## Calculated electron affinity, band gap and ionisation energy for sheets that contain selenium

We calculated electron affinity, band gap and ionisation energy for 9 sheets that contain selenium. The method was PBE and the program was VASP 6.6.1. The results are collected in the table below.

| crystal | electron affinity (eV) | band gap (eV) | ionisation energy (eV) |
|---|---|---|---|
| Zr2TeSe3 | 5.351 | 0.31 | 5.657 |
| Bi5SbSe9 | 5.072 | 0.76 | 5.827 |
| Zr4TeSe3S4 | 5.058 | 0.40 | 5.462 |
| Bi3SbTe2Se4 | 4.837 | 0.92 | 5.759 |
| HfPtSe4 | 4.553 | 0.96 | 5.513 |
| LaBiSeSO | 4.311 | 0.92 | 5.229 |
| InCuSe2 | 4.262 | 0.98 | 5.245 |
| P2SeS2 | 3.662 | 2.23 | 5.890 |
| Ge8Te5Se3 | 3.366 | 0.95 | 4.321 |

The band gap is largest for P2SeS2 (2.23 eV) and smallest for Zr2TeSe3 (0.31 eV). Sorting the rows by electron affinity reveals a pattern. Crystals whose electron affinity is larger tend to have a band gap that is smaller, though not in every case. The tendency does not hold everywhere. Take InCuSe2 and Ge8Te5Se3. The electron affinity of InCuSe2 is 4.262 eV and that of Ge8Te5Se3 is 3.366 eV, so InCuSe2 has the larger electron affinity. Even so, the band gap of InCuSe2 is larger than that of Ge8Te5Se3, 0.98 eV compared with 0.95 eV. Of the crystals in the table, 4 contain tellurium. These have a mean band gap of 0.65 eV. The other crystals have a mean of 1.17 eV.